On the mean nearest-neighbour distance, minimum direct gap and minimum optical phonon frequency of crystals that contain scandium

The table below lists the mean nearest-neighbour distance, minimum direct gap and minimum optical phonon frequency of 11 crystals that contain scandium, as they were calculated with r2SCAN in VASP. The mean atomic mass was not a result of the calculations. It followed directly from the formula.

| crystal | structure | mean nearest-neighbour distance (Å) | minimum direct gap (eV) | mean atomic mass (u) | min. optical phonon at Γ (cm⁻¹) |
|---|---|---|---|---|---|
| ScTaPb2O6 | P4/mmm | 2.1449 | 2.45 | 74 | −145.16 |
| ScGaIn2N4 | P3m1 | 2.0650 | 0.98 | 50 | 69.64 |
| YScInN3 | I4mm | 2.2746 | 1.09 | 48 | 117.05 |
| LuSc3N4 | P-43m | 2.1320 | 2.74 | 46 | 179.77 |
| YSc2GaN4 | Pmmm | 2.2134 | 0.97 | 38 | −130.68 |
| Sc2Al2InN5 | R-3m | 2.1643 | 2.73 | 33 | 114.33 |
| YSc2AlN4 | Pmmm | 2.1823 | 0.75 | 33 | −201.83 |
| YSc2BN4 | Pmmm | 2.0949 | 0.66 | 31 | −620.40 |
| Sc2AlGaN4 | Pmmm | 2.1556 | 1.25 | 30 | 24.10 |
| MgScGaO4 | R3m | 1.9718 | 3.92 | 29 | 119.60 |
| MgScNO | P4/mmm | 2.1851 | 1.27 | 25 | 254.43 |

The highest minimum optical phonon frequency in the table was that of MgScNO, 254.43 cm⁻¹, and the lowest was that of YSc2BN4, −620.40 cm⁻¹. Crystals with a larger minimum direct gap tended to have a higher minimum optical phonon frequency as well. An exception was found in ScTaPb2O6 and ScGaIn2N4. Although the minimum direct gap was larger for ScTaPb2O6 (2.45 eV) than for ScGaIn2N4 (0.98 eV), the minimum optical phonon frequency of ScTaPb2O6 was lower: −145.16 cm⁻¹ against 69.64 cm⁻¹. The phonon frequencies were listed with imaginary modes given as negative numbers. Any such mode meant that the structure, as built, was not stable.